The density, elastic constant C44 and volume per atom reported here for 17 crystals of space group P6_3/mmc are calculated values. I obtained them with SevenNet-l3i5, as implemented in SevenNet 0.13.0, and list them in the table. The mean atomic mass is given for reference and comes from the chemical formula, not from any calculation.

\begin{tabular}{lrrrr}
\hline
crystal & mean atomic mass (u) & density (g/cm³) & C44 (GPa) & volume per atom (Å³) \\
\hline
Fe2Re & 99.30 & 14.020 & 107 & 11.761 \\
NiIrGe & 107.85 & 13.662 & 44 & 13.108 \\
CoIrSi & 93.08 & 12.490 & 85 & 12.374 \\
CoPtSi & 94.03 & 12.353 & 61 & 12.640 \\
YGaPt2 & 137.20 & 11.935 & 38 & 19.089 \\
Hf4AlN3 & 97.87 & 11.696 & 75 & 13.895 \\
MnPtGe & 107.55 & 11.688 & 16 & 15.280 \\
LiTlCo2 & 82.30 & 9.226 & 14 & 14.812 \\
HgBiO2 & 110.39 & 9.031 & 8 & 20.298 \\
CdNi2Si & 64.47 & 7.645 & 55 & 14.004 \\
GaInCd2O5 & 54.37 & 6.389 & 23 & 14.132 \\
MnSbO3 & 44.94 & 5.527 & 68 & 13.501 \\
LiSmO2 & 47.32 & 4.734 & 4 & 16.599 \\
Zn2Al2O5 & 29.41 & 4.620 & 54 & 10.571 \\
Al5Ni2 & 36.04 & 4.214 & 42 & 14.202 \\
Mg4Ga2O7 & 26.82 & 3.845 & 50 & 11.582 \\
Cs3CuS & 98.87 & 3.424 & 3 & 47.952 \\
\hline
\end{tabular}

On the whole, the volume per atom falls as the elastic constant C44 rises: where the elastic constant C44 is higher, the volume per atom is mostly smaller. An exception is Hf4AlN3: its elastic constant C44 of 75 GPa is higher than that of Mg4Ga2O7 (50 GPa), but its volume per atom is larger, 13.895 Å³ compared with 11.582 Å³. The mean elastic constant C44 is 67 GPa among the 3 crystals that contain silicon and 39 GPa among those that do not. The calculated elastic constant C44 is lowest for Cs3CuS, with 3 GPa, and highest for Fe2Re, with 107 GPa.